# Computed elastic constant C11, elastic constant C13 and elastic constant C44 for crystals that contain platinum

The table below collects the elastic constant C11, elastic constant C13 and elastic constant C44 for 7 crystals that contain platinum, computed with MACE-MPA-0 in MACE.

| crystal | C11 (GPa) | C13 (GPa) | C44 (GPa) |
|---|---|---|---|
| TiPdPt2 (P4mm) | 288.8 | 185 | 77 |
| FeNi2Pt2 (R-3m) | 331.7 | 158 | 52 |
| NiPtRuSi6 (P3m1) | 183.9 | 138 | 23 |
| Fe3Co2Pt (P-3m1) | 347.2 | 125 | 58 |
| Sc2PtSnO6 (P-6m2) | 158.0 | 104 | 24 |
| Co3PtGeS2 (R-3m) | 151.3 | 96 | 59 |
| Al2CuPt (P4mm) | 117.6 | 94 | 67 |

- There's a trend here: go to a higher elastic constant C11 and the elastic constant C13 tends to be higher too.
- Not every pair fits. With 347.2 GPa, Fe3Co2Pt has a higher elastic constant C11 than TiPdPt2 (288.8 GPa), and still its elastic constant C13 of 125 GPa is lower than that of TiPdPt2, 185 GPa.
- Of all the crystals here, Fe3Co2Pt gives the highest elastic constant C11, 347.2 GPa, and Al2CuPt the lowest elastic constant C11, 117.6 GPa.